This table gives calculated values of the effective electron mass and mean nearest-neighbour distance for 16 single layers that contain tellurium. The calculations were carried out with PBEsol in VASP.

| crystal | electron mass (mₑ) | mean nearest-neighbour distance (Å) |
|---|---|---|
| Bi3SbTe6 | 0.088 | 3.043 |
| BiSb3Te6 | 0.090 | 3.009 |
| PbTe | 0.122 | 2.991 |
| Bi2SbAsTe3Se3 | 0.097 | 2.805 |
| MoTe2 | 0.552 | 2.716 |
| In8Te4Se3S | 0.181 | 2.704 |
| GeTe | 0.079 | 2.701 |
| In4TeSeS2 | 0.203 | 2.578 |
| InSiTe3 | 0.304 | 2.569 |
| Al2GaIn3Te2Se4 | 0.202 | 2.560 |
| W2TeSe3 | 0.488 | 2.555 |
| Mo4Te4SeS3 | 0.745 | 2.515 |
| MoTeS | 0.645 | 2.507 |
| Al5GaTe2Se4 | 0.459 | 2.497 |
| Ga4TeSeS2 | 0.214 | 2.392 |
| Al4TeSeS2 | 0.429 | 2.377 |

The largest effective electron mass in the table belongs to Mo4Te4SeS3 (0.745 mₑ), while GeTe has the smallest (0.079 mₑ). A larger effective electron mass usually goes together with a smaller mean nearest-neighbour distance in this table. Not every pair follows this rule. With 0.552 mₑ against 0.202 mₑ, MoTe2 has a larger effective electron mass than Al2GaIn3Te2Se4, but its mean nearest-neighbour distance is larger: 2.716 Å compared with 2.560 Å. Likewise, PbTe has a larger effective electron mass than GeTe (0.122 mₑ and 0.079 mₑ, respectively), and yet its mean nearest-neighbour distance is larger, with 2.991 Å compared with 2.701 Å. Of the crystals listed, 3 contain molybdenum. Their mean effective electron mass is 0.647 mₑ, while the mean for all others is 0.227 mₑ.